## Effective electron mass and minimum direct gap across crystals that contain oxygen

The table lists the effective electron mass and minimum direct gap of 13 crystals that contain oxygen, calculated with PBE+D3(BJ) in SIESTA. We take the crystal structures from an earlier relaxation with PBEsol. The formula alone fixes the mean atomic mass, so it is not a calculated result.

| crystal | electron mass (mₑ) | mean atomic mass (u) | minimum direct gap (eV) |
|---|---|---|---|
| Li8SnO6 (R-3) | 0.594 | 18.0 | 4.049 |
| Al2O3 (C2/m) | 0.384 | 20.4 | 4.873 |
| Ca2Mg2OF6 (Pmmn) | 0.507 | 23.5 | 4.766 |
| Mg2SiGeO6 (Cc) | 0.435 | 24.5 | 3.755 |
| Mg2Zn2OF6 (Pmmn) | 0.444 | 28.1 | 4.064 |
| Mg2Zn3O5 (Imm2) | 0.250 | 32.5 | 1.626 |
| MgZnGe2O6 (R3) | 0.273 | 33.1 | 3.136 |
| Na4PbO4 (P-1) | 0.384 | 40.4 | 1.458 |
| ZnSnO3 (C2/m) | 0.169 | 46.4 | 0.833 |
| ZnCdSn2O6 (R3) | 0.181 | 51.1 | 1.437 |
| KLaSn2O6 (P4/mmm) | 0.194 | 51.1 | 1.819 |
| In2O3 (C2/m) | 0.150 | 55.5 | 0.874 |
| Na2PbO2 (P2_12_12_1) | 0.971 | 57.0 | 2.381 |

- The effective electron mass ranges from 0.150 mₑ for In2O3 to 0.971 mₑ for Na2PbO2.
- Crystals with a larger minimum direct gap mostly have a larger effective electron mass as well.
- Al2O3 breaks the pattern relative to Na2PbO2. Its minimum direct gap is larger (4.873 eV against 2.381 eV), and still its effective electron mass is smaller (0.384 mₑ against 0.971 mₑ).